Crystals of space group I4/mcm: mean nearest-neighbour distance, c-axis product of resistivity and mean free path and Drude plasma energy

Given below are mean nearest-neighbour distance, c-axis product of resistivity and mean free path and Drude plasma energy of 10 crystals of space group I4/mcm, as calculated with r2SCAN using the unnamed plane-wave code.

| crystal | mean nearest-neighbour distance (Å) | c-axis product of resistivity and mean free path (×10⁻¹⁶ Ω m²) | Drude plasma energy (eV) |
|---|---|---|---|
| Sc2Co | 2.701 | 24.293 | 3.276 |
| Zr2Si | 2.768 | 11.971 | 3.546 |
| Hf2Si | 2.723 | 12.351 | 3.553 |
| Ta2Co | 2.558 | 12.647 | 3.707 |
| Hf2Ge | 2.763 | 11.219 | 3.769 |
| Zr2Ga | 2.827 | 9.009 | 4.118 |
| Na2Zn | 2.928 | 9.567 | 5.017 |
| Na2In | 3.207 | 8.124 | 5.558 |
| Na2Au | 2.962 | 9.004 | 5.922 |
| In2Cu | 2.769 | 7.910 | 9.061 |

The mean nearest-neighbour distance ranges from 2.558 Å for Ta2Co to 3.207 Å for Na2In. Where the c-axis product of resistivity and mean free path is larger, the mean nearest-neighbour distance is usually smaller. The trend is not followed by Na2Zn and In2Cu. The c-axis product of resistivity and mean free path of Na2Zn is larger (9.567 ×10⁻¹⁶ Ω m², against 7.910 ×10⁻¹⁶ Ω m² for In2Cu), while the mean nearest-neighbour distance of Na2Zn, at 2.928 Å, is larger than the 2.769 Å of In2Cu.